# Maximum zone-centre phonon frequency without LO shift and transverse speed of sound for a set of crystals of space group Cmm2

Listed are 19 crystals of space group Cmm2 together with their maximum zone-centre phonon frequency without LO shift and transverse speed of sound. The numbers come from calculations with PET-OMAD-S, run in UPET. The mean atomic mass column is derived from the formula and is not a computed property.

```
crystal       mean atomic mass (u)  max. phonon at Γ, no LO shift (cm⁻¹)  transverse speed of sound (km/s)
Sc3Al3Ga2N8                     29                                 734.7                               4.1
Sc3Al3Ga2P8                     38                                 434.6                               2.1
Si3Ge2SnC2                      47                                 735.7                               3.2
Si5Sn2C                         49                                 584.2                               3.3
TiVW2O8                         50                                 773.4                               3.8
V2WMoSi8                        51                                 424.8                               4.8
Si5GeSn2                        56                                 451.0                               2.9
Si3Ge2PbC2                      58                                 727.7                               2.9
Sc3Al3Ga2As8                    60                                 361.2                               1.8
TiVW2S8                         60                                 472.1                               2.8
Al2In2SbP3                      62                                 385.0                               2.7
TaNbW2O8                        64                                 799.4                               3.5
Si4GeSn3                        68                                 430.4                               2.6
Ga2In2SbP3                      73                                 317.2                               2.5
Si5Sn2Pb                        73                                 424.9                               2.4
AlGa3Bi2As2                    100                                 314.3                               2.0
TaNbMo2                        116                                 236.3                               2.3
TaWMo2                         139                                 242.6                               2.5
TaW2Mo                         161                                 226.8                               2.4
```

Of all entries, V2WMoSi8 has the highest transverse speed of sound (4.8 km/s) and Sc3Al3Ga2As8 has the lowest transverse speed of sound (1.8 km/s). By and large, the maximum zone-centre phonon frequency without LO shift and the transverse speed of sound rise together here: where the maximum zone-centre phonon frequency without LO shift is higher, the transverse speed of sound is usually higher too. Si3Ge2PbC2 runs against this trend. Its maximum zone-centre phonon frequency without LO shift is higher than that of V2WMoSi8 (727.7 cm⁻¹ against 424.8 cm⁻¹), yet its transverse speed of sound is lower (2.9 km/s against 4.8 km/s). V2WMoSi8 and Si4GeSn3 are almost equal in maximum zone-centre phonon frequency without LO shift, at 424.8 cm⁻¹ and 430.4 cm⁻¹. In transverse speed of sound they are clearly apart, at 4.8 km/s and 2.6 km/s.